Crystals of space group Immm that contain molybdenum: calculated lattice parameter c, transverse speed of sound, Poisson's ratio and longitudinal speed of sound

For 6 crystals of space group Immm that contain molybdenum we collect here the lattice parameter c, transverse speed of sound, Poisson's ratio and longitudinal speed of sound, obtained from calculations with PBEsol in VASP 6.6.1.

```
crystal  c (Å)  transverse speed of sound (km/s)  Poisson's ratio  longitudinal speed of sound (km/s)
WMo3Si8   9.04                              5.15            0.166                                 8.1
NbMo3     8.96                              3.34            0.310                                 6.4
Ta2WMo    8.95                              2.30            0.349                                 4.8
VMo3      8.73                              3.46            0.310                                 6.6
Ag2Mo     8.52                              1.92            0.390                                 4.5
Pt2Mo     8.26                              2.94            0.283                                 5.3
```

There is a general tendency for the transverse speed of sound to be lower where the Poisson's ratio is higher. Compare VMo3 with Pt2Mo. Although VMo3 has the higher Poisson's ratio (0.310 versus 0.283), its transverse speed of sound of 3.46 km/s is higher than that of Pt2Mo, which is 2.94 km/s. Of the crystals in the table, Ag2Mo has the highest Poisson's ratio, at 0.390, and WMo3Si8 the lowest, at 0.166.